Data brief: density and volume per atom of crystals of space group R3m that contain sulfur

The table lists the density and volume per atom of 18 crystals of space group R3m that contain sulfur, calculated with vdW-DF-cx in SIESTA.

\begin{tabular}{lrr}
\hline
crystal & density (g/cm³) & volume per atom (Å³) \\
\hline
Mg2SeS & 2.631 & 25.2 \\
GeSnSeS & 5.221 & 24.0 \\
ZnPbS2 & 5.308 & 26.3 \\
Zn2SeS & 4.767 & 21.1 \\
TaS2 & 7.238 & 18.7 \\
Al2CuS4 & 3.099 & 18.8 \\
Hg5SeS4 & 7.745 & 25.9 \\
Tl3AsS3 & 7.143 & 26.0 \\
CdHgSeS & 6.618 & 26.6 \\
HgPbS2 & 6.433 & 30.5 \\
Zn3Cd5Se7S & 5.265 & 26.5 \\
Mg5SeS4 & 2.264 & 24.1 \\
Cd2SeS & 5.268 & 26.5 \\
MoTeS & 6.672 & 21.2 \\
Be3HgTe2S2 & 5.347 & 21.2 \\
WTeS & 8.946 & 21.3 \\
Zn3Hg5Se7S & 6.823 & 27.1 \\
RbK3SeS4 & 2.418 & 31.3 \\
\hline
\end{tabular}

- Sorting by the density did not bring the volume per atom into any clear order here.
- The density equals the mean atomic mass divided by the volume per atom. With mass in u and volume in Å³, multiplying by 1.6605 gave g/cm³.
- For TaS2 the density was 7.238 g/cm³ and the volume per atom 18.7 Å³. For Tl3AsS3 the density was close, at 7.143 g/cm³, but the volume per atom was 26.0 Å³.